Crystals that contain copper and their calculated degrees of spin polarisation near the Fermi level

Below are calculated values of the degrees of spin polarisation near the Fermi level for 20 crystals that contain copper, obtained with PBEsol in SIESTA. The mean atomic mass needs no calculation, as it follows from the formula alone.

| crystal | structure | mean atomic mass (u) | degree of spin polarisation (%) |
|---|---|---|---|
| Ni2Cu2Ru | C2/m | 69.11 | 22 |
| LaMnCu2 | P4/mmm | 80.23 | 22 |
| Mn3Cu3BiSb2 | P3m1 | 89.77 | 30 |
| MnCu2Sn | Ama2 | 75.19 | 32 |
| CoCu2GeTe4 | I-42m | 96.13 | 36 |
| CoCu2SnSe4 | I-42m | 77.58 | 42 |
| NiCu3Pt | R3m | 88.88 | 45 |
| CsCoCuS2 | I-4m2 | 63.90 | 51 |
| Co3Cu | P-3m1 | 60.09 | 55 |
| Co3NiCu3Ag | P-6m2 | 66.75 | 62 |
| CoCu2Ag | Pmm2 | 73.47 | 63 |
| CoCu4Ag | Cm | 70.16 | 66 |
| CoNiCu | P3m1 | 60.39 | 67 |
| CoNiCu2 | Pmmm | 61.18 | 68 |
| CoCu | Pmm2 | 61.24 | 69 |
| CoCuAg2 | Pmm2 | 84.55 | 69 |
| CoCu | CsCl type | 61.24 | 69 |
| Co2Cu | P2/m | 60.47 | 71 |
| Co3Cu | P4/mmm | 60.09 | 71 |
| Cu2SiSnO6 | R3 | 36.99 | 98 |

There is a general tendency for the mean atomic mass to be lower where the degree of spin polarisation near the Fermi level is higher. CoCuAg2 and CsCoCuS2 run against this tendency. Although the degree of spin polarisation near the Fermi level of CoCuAg2 is higher, 69 % as against 51 %, its mean atomic mass (84.55 u) is higher than that of CsCoCuS2 (63.90 u).